# Minimum optical phonon frequency, maximum zone-centre phonon frequency without LO shift and mean nearest-neighbour distance across crystals of three elements

The minimum optical phonon frequency, maximum zone-centre phonon frequency without LO shift and mean nearest-neighbour distance in this table come from LDA calculations in SIESTA and cover 12 crystals of three elements.

```
crystal      structure  min. optical phonon at Γ (cm⁻¹)  max. phonon at Γ, no LO shift (cm⁻¹)  mean nearest-neighbour distance (Å)
AlCuO2             R3m                               42                                   773                                 1.81
NbCu3S4          P-43m                               89                                   442                                 2.31
NiPtSi    half-Heusler                              202                                   291                                 2.39
Al3InAs4         P-43m                               69                                   368                                 2.48
Ga3InSe4          P3m1                               24                                   311                                 2.49
GaInAs2           P3m1                               45                                   254                                 2.50
GePbAs2            R3m                               36                                   288                                 2.52
LiAl2Cu        Heusler                              198                                   446                                 2.57
In4As3P          P-43m                               52                                   304                                 2.58
WSnSe4           P-6m2                               25                                   277                                 2.65
KNaSe           P4/nmm                               87                                   201                                 3.02
Bi2Te2Se          R-3m                               43                                   153                                 3.05
```

As a rule, the larger the mean nearest-neighbour distance, the lower the maximum zone-centre phonon frequency without LO shift, although the trend is not strict. LiAl2Cu does not fit the trend. Compared with NiPtSi, its mean nearest-neighbour distance is larger (2.57 Å against 2.39 Å), while its maximum zone-centre phonon frequency without LO shift is higher (446 cm⁻¹ against 291 cm⁻¹). Of all entries, Bi2Te2Se has the largest mean nearest-neighbour distance, at 3.05 Å, and AlCuO2 has the smallest, at 1.81 Å.